For 9 crystals that contain sodium, we calculated the elastic constant C13, shear modulus, Debye temperature and minimum optical phonon frequency with PET-MAD-S 1.6, using UPET. The results are collected in the following table.

| crystal | C13 (GPa) | shear modulus (GPa) | elastic Debye temperature (K) | min. optical phonon at Γ (cm⁻¹) |
|---|---|---|---|---|
| Na2TiMoO6 (P4/mmm) | 69.1 | 102.6 | 730.14 | -217 |
| Na2CuSbI6 (P4/m) | 16.0 | 6.8 | 123.76 | -75 |
| RbNaMg2F6 (P4/mmm) | 41.3 | 46.5 | 512.25 | -51 |
| NaAsTeSe (R3m) | 21.9 | 13.5 | 187.91 | 33 |
| NaAgBr2 (P4/mmm) | 21.4 | 13.4 | 190.30 | 45 |
| KNaI2 (R-3m) | 10.9 | 8.6 | 155.77 | 54 |
| NaLiNb2O4 (P-3m1) | 39.5 | 94.0 | 617.46 | 72 |
| Na2Mg2SbP (P4mm) | 8.5 | 13.6 | 250.94 | 74 |
| NaLaTeSe (R3m) | 17.0 | 20.1 | 212.31 | 92 |

Of all crystals here, Na2Mg2SbP comes out with the lowest elastic constant C13, 8.5 GPa. At the other end is Na2TiMoO6, with 69.1 GPa. On the whole, a higher elastic constant C13 tends to come with a higher shear modulus. An exception: Na2CuSbI6 has an elastic constant C13 of 16.0 GPa and Na2Mg2SbP one of 8.5 GPa, so the elastic constant C13 of Na2CuSbI6 is higher. Even so, the shear modulus of Na2CuSbI6 (6.8 GPa) is lower than that of Na2Mg2SbP (13.6 GPa).

In this table, imaginary phonon frequencies are listed as negative values. If you see one, the structure is not stable in the form it was computed in. Not all of these crystals may be possible to make, and calculations of this kind can't tell us which. Some exist only on paper.